The table below gives the density, band gap, lattice parameter c and mean nearest-neighbour distance of 7 crystals of space group P-4m2, as calculated with PBEsol+SOC in VASP.

| crystal | density (g/cm³) | band gap (eV) | c (Å) | mean nearest-neighbour distance (Å) |
|---|---|---|---|---|
| Al2SbAs | 4.00 | 0.44 | 5.93 | 2.5345 |
| MgZnTe2 | 4.67 | 1.25 | 6.33 | 2.6814 |
| Ge3Sn | 5.39 | 0.00 | 5.93 | 2.5354 |
| ZnCdTe2 | 5.80 | 0.55 | 6.32 | 2.6859 |
| ZnPbTe2 | 6.08 | 0.00 | 7.15 | 2.7712 |
| Ge3Pb | 6.44 | 0.00 | 6.10 | 2.5683 |
| HgZnTe2 | 6.97 | 0.00 | 6.31 | 2.6867 |

The density ranges from 4.00 g/cm³ for Al2SbAs to 6.97 g/cm³ for HgZnTe2. Where the density is higher, the band gap is mostly smaller. Against this tendency, MgZnTe2 has a higher density than Al2SbAs (4.67 g/cm³ against 4.00 g/cm³) and still a larger band gap (1.25 eV against 0.44 eV).